Films that contain oxygen compared by density of states near the Fermi level and work function

Below are 12 films that contain oxygen with their density of states near the Fermi level and work function, as calculated using VASP with LDA. Before these calculations, all structures were relaxed using r2SCAN.

```
crystal       crystal structure    film  DOS within 0.2 eV of the Fermi level (states/eV per atom)  work function (eV)
TiNbO4(100)                Cmmm  13.2 Å                                                       0.51               5.171
RuO2(100)                rutile  11.2 Å                                                       0.63               6.019
Ba2PdO3(001)               Immm  13.2 Å                                                       0.16               2.588
CuO(101)               P4_2/mmc  10.1 Å                                                       0.62               5.795
Ba2CuO3(100)               Immm   9.4 Å                                                       0.27               2.909
Ba2IrO4(001)             I4/mmm  19.8 Å                                                       0.55               2.432
IrO2(101)                rutile  12.9 Å                                                       0.56               5.619
Ba2MoO4(001)             I4/mmm  13.5 Å                                                       0.45               1.190
VO2(101)               P4_2/mnm  11.9 Å                                                       0.58               5.325
AuO(001)                   C2/c  10.2 Å                                                       0.74               6.194
Pt3O4(111)                Pm-3n   4.8 Å                                                       1.30               5.821
LiTiO2(001)            I4_1/amd   8.4 Å                                                       0.26               2.808
```

Density of states near the Fermi level ranges from 0.16 states/eV per atom for Ba2PdO3(001) up to 1.30 states/eV per atom for Pt3O4(111). Crystals with a higher density of states near the Fermi level mostly have a larger work function as well, though not in every case. One exception: Ba2IrO4(001) has the higher density of states near the Fermi level (0.55 states/eV per atom against 0.27 states/eV per atom for Ba2CuO3(100)), yet its work function (2.432 eV) is smaller than that of Ba2CuO3(100) (2.909 eV). Close in density of states near the Fermi level (0.55 states/eV per atom vs. 0.56 states/eV per atom), Ba2IrO4(001) and IrO2(101) still differ clearly in work function: 2.432 eV against 5.619 eV. Mean density of states near the Fermi level: 0.36 states/eV per atom for the 4 crystals that contain barium, 0.65 states/eV per atom for all others.